**The maximum gap near the Fermi level and distance to the site's neighbours of point defects in crystals that contain oxygen**

Here we compare 6 point defects in crystals that contain oxygen by their maximum gap near the Fermi level and distance to the site's neighbours. The values are not measured but calculated, with LDA+U in SIESTA.

\begin{tabular}{lrrrr}
\hline
crystal & crystal structure & defect & max. gap near the Fermi level (eV) & mean distance to neighbours (Å) \\
\hline
GaCuO2 & P6\_3/mmc & 6.25\% F & 0.88 & 2.0696 \\
Zr2HfTiO8 & Pm & N-doped, cell of 24 atoms & 2.87 & 2.0138 \\
SrTi2PbO6 & Pmm2 & 8.33\% N & 1.35 & 2.0015 \\
MgZn4O5 & Imm2 & 25\% Fe & 0.51 & 1.9856 \\
ZnO & P6\_3mc & 6.25\% Cu & 0.36 & 1.9615 \\
Zn3CdO4 & Pm & Cu-doped, cell of 32 atoms & 0.52 & 1.9509 \\
\hline
\end{tabular}

On the whole, the distance to the site's neighbours is larger where the maximum gap near the Fermi level is larger, though the tendency is not without exceptions. The tendency has exceptions. One is N-doped Zr2HfTiO8, which has a larger maximum gap near the Fermi level than GaCuO2 with 6.25% F (2.87 eV against 0.88 eV) but a distance to the site's neighbours of 2.0138 Å, smaller than the 2.0696 Å of GaCuO2 with 6.25% F.